# Results for crystals that contain indium: volumes per atom

Listed are 14 crystals that contain indium with their volumes per atom, as calculated in the unnamed plane-wave code with HSE12s. The mean atomic mass needed no calculation beyond the formula.

| crystal | structure | mean atomic mass (u) | volume per atom (Å³) |
|---|---|---|---|
| In4CN2O | I-42m | 64 | 15.7 |
| Ti3In | P4/mmm | 65 | 18.0 |
| InS | rock salt | 73 | 22.2 |
| In2SeS | P4/mmm | 85 | 23.6 |
| In2SeS | P4/nmm | 85 | 23.6 |
| In2Co | Fddd | 96 | 17.8 |
| InSe | rock salt | 97 | 25.0 |
| InNiSn | I4/mmm | 97 | 19.2 |
| Nb3In | P4/mmm | 98 | 18.7 |
| InMo3 | P4/mmm | 101 | 16.8 |
| In4CoPd | P4/mmm | 104 | 20.5 |
| In8CoCuPd2 | I4/mmm | 104 | 21.0 |
| In4CuPd | P4/mmm | 105 | 21.6 |
| Ta3In | P4/mmm | 164 | 18.7 |

No clear relation between volume per atom and mean atomic mass was found in this table. The largest volume per atom was found for InSe, at 25.0 Å³. The smallest volume per atom was that of In4CN2O, at 15.7 Å³. A mean volume per atom of 24.1 Å³ was found for the 3 crystals that contain selenium, and of 19.1 Å³ for the others.